For 15 films that contain gallium, the ionisation energy and electron affinity were computed at the PW91 level in GPAW and are listed here. The structures used here had been relaxed beforehand with PBEsol.

```
crystal         crystal structure    film  ionisation energy (eV)  electron affinity (eV)
GaPO4(100)                    I-4   4.9 Å                   8.274                     5.2
TaGaO4(110)              I4_1/amd   9.1 Å                   7.649                     4.2
Ga2O3(100)                   C2/m  17.9 Å                   7.096                     4.8
LiGaO2(100)                Pna2_1  13.5 Å                   5.736                     3.7
GaAlP2(010)                Pmc2_1   6.7 Å                   5.565                     3.8
GaInAsP(11-20)               P3m1   4.1 Å                   5.462                     3.6
AlGa2As2P(100)              I-4m2   7.9 Å                   5.242                     4.2
Ga3As2N(100)                 Imm2   5.6 Å                   5.114                     4.5
GaAlAs2(11-20)                R3m  10.0 Å                   5.055                     4.3
GaInAs2(100)               Pmn2_1   8.3 Å                   4.993                     3.9
GaIn2As3(100)                Imm2   8.4 Å                   4.948                     4.0
Al3GaSb3P(010)                 Cm   6.3 Å                   4.870                     4.8
GaInSbP(11-20)                R3m   6.3 Å                   4.789                     4.7
GaSb(10-10)              wurtzite  14.9 Å                   4.465                     4.0
ScAlGaN3(110)                I4mm   6.5 Å                   4.252                     2.8
```

Across the table, the ionisation energy gave no clear indication of the electron affinity.